Computed shear modulus and elastic constant C13 for crystals of space group P3m1

We used UPET 0.3.1 with PET-MAD-S 1.6 to calculate the shear modulus and elastic constant C13 of 9 crystals of space group P3m1. The table shows the values.

| crystal | shear modulus (GPa) | C13 (GPa) |
|---|---|---|
| HfMoCN | 150.19 | 126.76 |
| ZnBeS2 | 45.33 | 40.95 |
| InTlN2 | 43.56 | 76.76 |
| Ge4SnC | 33.71 | 45.36 |
| MgZn2AsP | 31.85 | 35.45 |
| AlGa2Sb3 | 27.33 | 25.78 |
| Al5In3Sb8 | 24.54 | 24.91 |
| Pb3TeSeS | 23.36 | 37.42 |
| MgZnSe2 | 21.58 | 33.31 |

The shear modulus ranges from 21.58 GPa for MgZnSe2 to 150.19 GPa for HfMoCN. The shear modulus tends to be higher in crystals whose elastic constant C13 is higher.

The tendency does not hold for Pb3TeSeS and AlGa2Sb3. Although the elastic constant C13 of Pb3TeSeS is higher (37.42 GPa against 25.78 GPa), its shear modulus is lower (23.36 GPa against 27.33 GPa). MgZnSe2 and Al5In3Sb8 likewise depart from the trend. Of the two, MgZnSe2 has the higher elastic constant C13 (33.31 GPa and 24.91 GPa). The shear modulus of MgZnSe2 (21.58 GPa) is nonetheless lower than that of Al5In3Sb8 (24.54 GPa).